The table lists the mean nearest-neighbour distance, density and minimum direct gap of 16 crystals of three elements. All values were calculated with PBEsol in VASP.

```
crystal   structure  mean nearest-neighbour distance (Å)  density (g/cm³)  minimum direct gap (eV)
Ga4InN5        R-3m                               2.1399            7.670                      0.9
Ba3PbO4        Amm2                               2.5105            7.084                      2.4
In3AsO6          R3                               2.1372            6.723                      2.2
ZrSnO4        P-4m2                               2.0467            6.672                      2.0
YInO3          P3m1                               2.2070            6.540                      2.0
CdPbTe2       P-4m2                               2.9029            5.947                      1.2
La3Se4Br       C2/m                               2.8847            5.518                      0.7
RbLaO2         R-3m                               2.5761            5.518                      3.3
CsMnSb       P4/nmm                               3.0356            5.380                      0.6
Sc3InN4        Pmm2                               2.1309            4.682                      1.4
Al3GaSb4         Cm                               2.6603            4.540                      0.7
NaYSe2         R-3m                               2.8846            4.494                      2.7
RbZnBr3    P6_3/mmc                               2.8161            4.399                      3.1
SrWS4        I4_1/a                               2.3373            4.363                      1.1
LiCuO        I4/mmm                               1.8733            4.273                      1.8
AlB4P5           Cm                               2.0026            2.860                      0.5
```

The density ranges from 2.860 g/cm³ for AlB4P5 to 7.670 g/cm³ for Ga4InN5. The density and the minimum direct gap show no clear relation in this table. For RbZnBr3, the density is 4.399 g/cm³ and the minimum direct gap is 3.1 eV. For SrWS4, they are 4.363 g/cm³ and 1.1 eV. So the density matches closely, but the minimum direct gap clearly differs. Mean density of the 4 crystals that contain indium: 6.404 g/cm³. Mean density of the others: 5.087 g/cm³.